**Point defects in crystals that contain sulfur: calculated maximum gap near the Fermi level and substitution energy**

The following table reports calculated values of the maximum gap near the Fermi level and substitution energy for 15 point defects in crystals that contain sulfur, obtained at the PBE+D3(BJ) level in the unnamed code.

<table>
<tr><th>crystal</th><th>crystal structure</th><th>defect</th><th>max. gap near the Fermi level (eV)</th><th>substitution energy (eV)</th></tr>
<tr><td>W2MoS6</td><td>Cm</td><td>Nb-doped, cell of 36 atoms</td><td>0.79</td><td>-0.6</td></tr>
<tr><td>WMoSe2S2</td><td>P-6m2</td><td>Sc-doped, cell of 24 atoms</td><td>0.24</td><td>-0.2</td></tr>
<tr><td>W3MoS8</td><td>Imm2</td><td>V-doped, cell of 24 atoms</td><td>0.72</td><td>-0.1</td></tr>
<tr><td>ZrSeS</td><td>C2/m</td><td>Br-doped, cell of 36 atoms</td><td>0.49</td><td>0.0</td></tr>
<tr><td>Mo4Te3Se2S3</td><td>Cm</td><td>I-doped, cell of 24 atoms</td><td>0.51</td><td>0.5</td></tr>
<tr><td>SnSeS</td><td>P2/m</td><td>Te-doped, cell of 24 atoms</td><td>0.50</td><td>0.5</td></tr>
<tr><td>SiSeS</td><td>Pban</td><td>Br-doped, cell of 48 atoms</td><td>0.74</td><td>0.7</td></tr>
<tr><td>In4Se3S</td><td>P3m1</td><td>I-doped, cell of 32 atoms</td><td>0.41</td><td>0.8</td></tr>
<tr><td>Ga3InSe3S</td><td>P3m1</td><td>Sn-doped, +2% biaxial strain in the (0001) plane, cell of 32 atoms</td><td>0.33</td><td>1.1</td></tr>
<tr><td>MoS2</td><td>P6_3/mmc</td><td>Br-doped, +0.75% biaxial strain in the (0001) plane, cell of 24 atoms</td><td>0.44</td><td>1.5</td></tr>
<tr><td>WMo3Se3S5</td><td>Cm</td><td>Re-doped, cell of 24 atoms</td><td>0.60</td><td>1.7</td></tr>
<tr><td>WMoSeS3</td><td>P3m1</td><td>Re-doped, cell of 24 atoms</td><td>0.45</td><td>1.8</td></tr>
<tr><td>WS2</td><td>P6_3/mmc</td><td>Br-doped, +2.4% biaxial strain in the (0001) plane, cell of 24 atoms</td><td>0.50</td><td>1.9</td></tr>
<tr><td>WMoS4</td><td>P-3m1</td><td>Br-doped, cell of 48 atoms</td><td>0.49</td><td>2.0</td></tr>
<tr><td>SiS2</td><td>P2_1/c</td><td>B-doped, cell of 36 atoms</td><td>2.66</td><td>2.2</td></tr>
</table>

No consistent connection between the substitution energy and the maximum gap near the Fermi level emerges from these data. Nb-doped W2MoS6 has the lowest substitution energy in the table, -0.6 eV, whereas that of B-doped SiS2, 2.2 eV, is the highest. The defects are neutral, and their energies refer to atoms exchanged with the pure elements.